Elastic constant C12 and volume per atom of crystals that contain tellurium

The 11 crystals that contain tellurium in the table come with their elastic constant C12 and volume per atom. These are SevenNet-0 results from SevenNet.

<table>
<tr><th>crystal</th><th>C12 (GPa)</th><th>volume per atom (Å³)</th></tr>
<tr><td>Sr2CuTeO6 (I4/m)</td><td>76.5</td><td>13.1</td></tr>
<tr><td>BeTe (zinc blende)</td><td>49.4</td><td>22.8</td></tr>
<tr><td>Cd5Te4Se (R3m)</td><td>28.4</td><td>35.1</td></tr>
<tr><td>ThGeTe (I4/mmm)</td><td>54.2</td><td>27.5</td></tr>
<tr><td>Ba2TeO (R-3m)</td><td>61.0</td><td>31.6</td></tr>
<tr><td>AlAuTe2 (R3m)</td><td>38.3</td><td>31.3</td></tr>
<tr><td>Pb6TeSe5 (P3m1)</td><td>37.9</td><td>38.6</td></tr>
<tr><td>CuPTe2 (P-4m2)</td><td>71.5</td><td>26.2</td></tr>
<tr><td>ScAuTe2 (R-3m)</td><td>20.1</td><td>33.3</td></tr>
<tr><td>CaOsTeO2 (P4/mmm)</td><td>232.0</td><td>18.1</td></tr>
<tr><td>Pb2TeSe (P4/mmm)</td><td>44.0</td><td>32.9</td></tr>
</table>

On the whole, the volume per atom is smaller in crystals whose elastic constant C12 is higher. An example against the trend: Ba2TeO has an elastic constant C12 of 61.0 GPa, BeTe one of 49.4 GPa. The volume per atom of Ba2TeO is 31.6 Å³, which is larger than 22.8 Å³ for BeTe.